## Calculated minimum direct gap, ionisation energy and surface energy for films that contain lithium

This table lists the minimum direct gap, ionisation energy and surface energy of 15 films that contain lithium, calculated with LDA in VASP.

\begin{tabular}{lrrrrr}
\hline
crystal & crystal structure & film & minimum direct gap (eV) & ionisation energy (eV) & surface energy (J/m²) \\
\hline
Li2TaNbN4(010) & C2/m & 7.6 Å & 0.490 & 4.618 & 2.4 \\
LiSi2N3(110) & Cmc2\_1 & 4.6 Å & 3.462 & 5.553 & 2.0 \\
LiGaO2(11-20) & R-3m & 4.3 Å & 2.081 & 5.753 & 2.0 \\
LiTaO3(11-20) & R3c & 10.2 Å & 3.394 & 7.235 & 1.6 \\
LiNbO3(11-20) & R3c & 7.6 Å & 2.647 & 7.424 & 1.5 \\
LiAsO3(11-20) & R-3 & 9.6 Å & 2.971 & 7.737 & 1.3 \\
Li2NbBiO6(11-20) & R-3 & 5.1 Å & 1.267 & 7.043 & 1.1 \\
Li2ZrMoO6(11-20) & R-3 & 5.1 Å & 3.452 & 7.264 & 0.8 \\
Li2HfO3(100) & C2/m & 14.0 Å & 4.628 & 6.258 & 0.7 \\
Li3Sb(11-20) & P6\_3/mmc & 6.8 Å & 0.863 & 4.393 & 0.7 \\
Li2LuCl5(100) & I4/m & 4.0 Å & 1.914 & 6.915 & 0.7 \\
LiF(001) & rock salt & 17.6 Å & 7.241 & 8.011 & 0.5 \\
LiBeAs(001) & P4/nmm & 18.2 Å & 1.082 & 3.396 & 0.4 \\
RbLiO(11-20) & P6\_3/mmc & 3.4 Å & 0.956 & 2.102 & 0.3 \\
LiBSe2(11-20) & P3m1 & 3.5 Å & 2.422 & 5.811 & 0.0 \\
\hline
\end{tabular}

The ionisation energy ranges from 2.102 eV for RbLiO(11-20) to 8.011 eV for LiF(001). As a tendency, the ionisation energy is higher for crystals whose minimum direct gap is larger. One case that departs from this is LiSi2N3(110), whose minimum direct gap of 3.462 eV exceeds the 1.267 eV of Li2NbBiO6(11-20), while its ionisation energy of 5.553 eV is lower than the 7.043 eV of Li2NbBiO6(11-20).